The table lists density, volume per atom and minimum direct gap for 10 crystals of space group Cm that contain oxygen. I calculated every value with PBE, running VASP.

| crystal | density (g/cm³) | volume per atom (Å³) | minimum direct gap (eV) |
|---|---|---|---|
| ZrTa2CdO8 | 7.10 | 13.517 | 3.331 |
| LaYO3 | 5.93 | 15.447 | 3.667 |
| V2O5 | 3.42 | 12.619 | 1.524 |
| Zr2TiPb3O9 | 7.71 | 14.291 | 2.905 |
| Nb2O5 | 4.80 | 13.129 | 2.634 |
| HfSiN2O | 5.77 | 14.412 | 3.167 |
| CaZnO2 | 3.94 | 14.482 | 1.900 |
| Rb6AlInO6 | 4.07 | 21.868 | 1.921 |
| ScGa2InO6 | 5.32 | 12.326 | 1.900 |
| Ta2O5 | 7.96 | 13.164 | 3.116 |

In terms of minimum direct gap, the range runs from 1.524 eV for V2O5 up to 3.667 eV for LaYO3. Broadly speaking, a crystal with a larger minimum direct gap also has a higher density, but the pattern is not strict.

Against this, LaYO3 has a larger minimum direct gap than Ta2O5 (3.667 eV against 3.116 eV), while its density is lower: 5.93 g/cm³ against 7.96 g/cm³. HfSiN2O and Zr2TiPb3O9 are another exception: HfSiN2O has the larger minimum direct gap (3.167 eV against 2.905 eV), yet its density is lower than that of Zr2TiPb3O9 (5.77 g/cm³ against 7.71 g/cm³).